Crystals that contain indium: minimum direct gaps

For 7 crystals that contain indium, the minimum direct gaps listed here come from calculations with HSE06@PBE, carried out in GPAW 26.7.0. All values refer to crystal structures that were relaxed beforehand with PBE. One column stands apart: the mean atomic mass is read off the formula, not obtained from the calculations.

\begin{tabular}{lrr}
\hline
crystal & minimum direct gap (eV) & mean atomic mass (u) \\
\hline
Ca2YInTe5 (P2\_1) & 1.56 & 102.4 \\
In2Se3 (Imm2) & 1.07 & 93.3 \\
TaInO4 (Cmc2\_1) & 3.59 & 60.0 \\
Ga2InN3 (P6\_3mc) & 1.49 & 49.4 \\
AlGa3In2N6 (Pm) & 1.59 & 45.8 \\
InF3 (ReO3 type) & 6.43 & 43.0 \\
Al5InN6 (R3) & 4.04 & 27.8 \\
\hline
\end{tabular}

At one end of the range stands InF3, whose minimum direct gap of 6.43 eV is the largest here. At the other end is In2Se3, with 1.07 eV. In most cases, the crystals with the larger minimum direct gap turn out to be the ones with the lower mean atomic mass.

Not every crystal follows suit. Although Ca2YInTe5 exceeds In2Se3 in minimum direct gap, with 1.56 eV against 1.07 eV, its mean atomic mass of 102.4 u is higher than that of In2Se3, which is 93.3 u. With a minimum direct gap of 1.56 eV for Ca2YInTe5 and 1.59 eV for AlGa3In2N6, the two crystals are nearly matched, but their mean atomic mass is not, at 102.4 u and 45.8 u.